**Results for crystals of space group Fm-3m: maximum atomic spin moments**

The following 17 crystals of space group Fm-3m are shown with maximum atomic spin moments. The calculations used LDA and were run in SIESTA. The structures were not relaxed with the method used here. They were relaxed with PBEsol first. The mean atomic mass is fixed by the formula. It is not an output of the calculations.

```
crystal    mean atomic mass (u)  max. spin moment of an atom (μB)
K2FeAgF6                     36                               4.1
TaFePb2O6                    75                               3.9
Ba2FeWO6                     61                               3.6
FeNi3                        58                               2.8
Fe3Sn                        72                               2.6
Sr2FeNiO6                    39                               2.5
Fe3Si                        49                               2.5
GaFe3                        59                               2.4
Sr2FeBiO6                    54                               2.4
Sr2FeCuO6                    39                               2.3
AlFe3                        49                               2.3
MnFe3                        56                               2.1
Sr2RuBiO6                    58                               1.8
Mg2TaFeO6                    38                               0.9
BaSrRu2O6                    52                               0.7
Ba2CuWO6                     62                               0.0
Ba2CdNiC6                    52                               0.0
```

The maximum atomic spin moment and the mean atomic mass show no clear relation here.